**Calculated maximum gap near the Fermi level and maximum atomic spin moment of point defects in crystals that contain indium**

Calculations with LDA, carried out in CP2K 2026.2, provided the maximum gap near the Fermi level and maximum atomic spin moment of the 11 point defects in crystals that contain indium given in the table. The structures used here were obtained from a previous relaxation with PBEsol.

\begin{tabular}{lrrrr}
\hline
crystal & crystal structure & defect & max. gap near the Fermi level (eV) & max. spin moment of an atom (μB) \\
\hline
GaInP2 & R3m & In-on-P antisite (next to 1 Ga and 3 In), cell of 28 atoms & 0.46 & 0.000 \\
Sc2GaInO6 & R3 & Sc vacancy (site 1 of 2), cell of 39 atoms & 3.37 & 0.458 \\
Sc3InO6 & R3 & Pb-doped, cell of 40 atoms & 1.93 & 0.379 \\
GaInO3 & R3 & 25\% Zn & 1.63 & 0.157 \\
ScInN2 & P2/m & In vacancy (site 1 of 2), cell of 23 atoms & 1.45 & 0.282 \\
KInTe2 & I4/mcm & Ti-doped, cell of 32 atoms & 0.87 & 0.863 \\
InPS4 & C2 & 12.5\% As, +0.75\% biaxial strain in the (100) plane & 1.05 & 0.738 \\
AlGaIn2O6 & R3 & In vacancy (site 2 of 2), cell of 39 atoms & 1.83 & 0.481 \\
AlGaInP3 & C2 & In vacancy (site 2 of 2), cell of 35 atoms & 1.26 & 0.332 \\
AlGa2In2P5 & Cm & Ga-on-P antisite (next to 2 Al, 1 Ga and 1 In), cell of 30 atoms & 0.79 & 0.000 \\
Ga3InN4 & P3m1 & Fe-doped, cell of 32 atoms & 0.33 & 3.886 \\
\hline
\end{tabular}

Within this set, the maximum atomic spin moments and maximum gaps near the Fermi level show no evident correlation.